Overview of distance to the site's neighbours and change in volume per atom for tantalum-doped crystals

The table below lists the distance to the site's neighbours and change in volume per atom of 17 tantalum-doped crystals, all calculated with PBE in VASP.

```
crystal    crystal structure                                                              defect  mean distance to neighbours (Å)  change in volume (%)
Ti                       hcp                                          Ta-doped, cell of 36 atoms                            2.912                   0.2
ScNbIr6B               F-43m                                          Ta-doped, cell of 36 atoms                            2.841                   0.0
ZrV2             cubic Laves                                          Ta-doped, cell of 24 atoms                            2.698                   1.5
Nb2AsP                    Pc                                          Ta-doped, cell of 32 atoms                            2.593                   0.0
SiGe2Sn                 P3m1                                          Ta-doped, cell of 36 atoms                            2.529                  -0.9
VNiSi           half-Heusler                                          Ta-doped, cell of 24 atoms                            2.401                   1.7
Zr3HfCN3                 R3m                                          Ta-doped, cell of 32 atoms                            2.279                  -0.9
ZrHf3C4                 R-3m                                          Ta-doped, cell of 32 atoms                            2.279                  -0.8
Hf2Nb4C5                  C2                                          Ta-doped, cell of 33 atoms                            2.220                   0.0
Ba2ZrHfO6             P4/mmm                                          Ta-doped, cell of 40 atoms                            2.045                  -0.6
SrZrO3      cubic perovskite                                          Ta-doped, cell of 40 atoms                            2.019                  -1.0
HfSnO4                 P-4m2                                          Ta-doped, cell of 24 atoms                            2.018                  -0.5
Li2TiWO6                  R3                                          Ta-doped, cell of 40 atoms                            2.002                   0.8
Ir3RuO8                 Cmmm                                          Ta-doped, cell of 24 atoms                            1.994                   1.7
TiSnO4                 I-4m2                                          Ta-doped, cell of 30 atoms                            1.994                  -0.4
WTeO6                    R-3  Ta-doped, +1% biaxial strain in the (0001) plane, cell of 32 atoms                            1.969                   1.3
WMoO6                   P4cc                                          Ta-doped, cell of 32 atoms                            1.945                   2.8
```

Sorting by distance to the site's neighbours does not bring the change in volume per atom into any recognisable order. With a distance to the site's neighbours of 1.994 Å for Ta-doped TiSnO4 and 1.969 Å for Ta-doped WTeO6, the two are almost equal there, yet the change in volume per atom is -0.4 % against 1.3 %.